**Crystals that contain sulfur: Young's modulus and mean nearest-neighbour distance**

This table holds calculated values of Young's modulus and mean nearest-neighbour distance for 18 crystals that contain sulfur. The calculations used PBEsol and were run in GPAW 26.7.0.

```
crystal            Young's modulus (GPa)  mean nearest-neighbour distance (Å)
Pb4SeS3 (Pm-3m)                       79                                2.976
ZnPb2Te2S (P-3m1)                     50                                2.901
Ge4Te3S (Pm-3m)                      110                                2.889
Na6SeS2 (I4/mmm)                      43                                2.842
Ge5Te4S (Cm)                          77                                2.723
Ge4Se3S (P4/mmm)                     122                                2.717
In2TeS (Pmn2_1)                       45                                2.667
Hg2TeS (P3m1)                         35                                2.620
MgS (rock salt)                      135                                2.590
LiGaS2 (R-3m)                        108                                2.500
Zn3Te2S (I-4m2)                       69                                2.493
MgCdS2 (I-42d)                        48                                2.463
Li3NbTe3S (R3m)                       12                                2.457
CdZnS2 (P3m1)                         63                                2.372
Li6ZnS4 (P6_3mc)                      37                                2.365
Zn3CdS4 (P3m1)                        75                                2.341
BeHgS2 (P3m1)                         76                                2.200
ZnGeCS (Pmm2)                        155                                2.066
```

In these data, the Young's modulus does not follow the mean nearest-neighbour distance in any clear way.